# Table of maximum zone-centre phonon frequency without LO shift and shear modulus for crystals that contain scandium

The table below lists maximum zone-centre phonon frequency without LO shift and shear modulus for 9 crystals that contain scandium. All values were calculated at the PET-OMat-S+D3(BJ) level with UPET 0.3.1.

```
crystal        structure  max. phonon at Γ, no LO shift (cm⁻¹)  shear modulus (GPa)
Sc4InN5             I4/m                                 554.1                139.1
Sc2Sb2Te3S3           Cm                                 296.7                 20.6
ScSb3Te4Se2          R3m                                 244.1                 19.7
ScAlInN3            C2/m                                 659.0                128.7
Sc6AlInN8           C2/m                                 649.3                144.6
ScSbSe3             Pnma                                 254.1                 27.2
YSc4Al2N7            R3m                                 682.7                138.1
YSc4N5              C2/m                                 617.6                148.5
Sc2BiSbTe2Se4         Cm                                 246.0                 24.1
```

Crystals with a higher shear modulus tend to have a higher maximum zone-centre phonon frequency without LO shift as well, though not in every case. A counterexample is YSc4N5 against YSc4Al2N7: its shear modulus is higher (148.5 GPa against 138.1 GPa), but its maximum zone-centre phonon frequency without LO shift of 617.6 cm⁻¹ is lower than the 682.7 cm⁻¹ of YSc4Al2N7. A mean shear modulus of 22.9 GPa is found for the 4 crystals that contain antimony, and one of 139.8 GPa for the rest.